Computed maximum atomic spin moment and maximum gap near the Fermi level: point defects in crystals that contain barium

Each row of the table below is one of 9 point defects in crystals that contain barium. The columns give the maximum atomic spin moment and maximum gap near the Fermi level, which we calculated with mBJ in VASP. Before these calculations, the crystal structures had been relaxed with r2SCAN.

| crystal | crystal structure | defect | max. spin moment of an atom (μB) | max. gap near the Fermi level (eV) |
|---|---|---|---|---|
| Ba2TlPCl2 | P-6m2 | Tl-on-Ba antisite, cell of 24 atoms | 0.1 | 0.762 |
| Ba2BiSbCl2O4 | Amm2 | Bi-on-Ba antisite (site 2 of 2), cell of 30 atoms | 0.5 | 2.404 |
| Ba2ZrSnO6 | P4/mmm | 8.33% N | 0.7 | 2.414 |
| BaTiO3 | Amm2 | Ti-on-Ba antisite, cell of 30 atoms | 1.4 | 2.494 |
| Ba2ZnWO6 | Fm-3m | V-doped, cell of 40 atoms | 0.2 | 2.617 |
| BaIF | P4/nmm | S-doped, cell of 24 atoms | 0.5 | 2.978 |
| Ba2HfTiO6 | Fm-3m | Ga-doped, cell of 40 atoms | 0.1 | 3.323 |
| BaClF | P4/nmm | Se-doped, cell of 24 atoms | 0.6 | 3.330 |
| BaMoO4 | I4_1/a | Na-doped, cell of 24 atoms | 0.4 | 3.847 |

Sorting the crystals by maximum gap near the Fermi level did not put the maximum atomic spin moment in any clear order. We split the table into two groups. The 3 crystals that contain chlorine had a mean maximum gap near the Fermi level of 2.165 eV, and the rest had a mean of 2.946 eV. Looking down the maximum gap near the Fermi level column, we found the largest value for Na-doped BaMoO4 (3.847 eV) and the smallest for the Tl-on-Ba antisite in Ba2TlPCl2 (0.762 eV).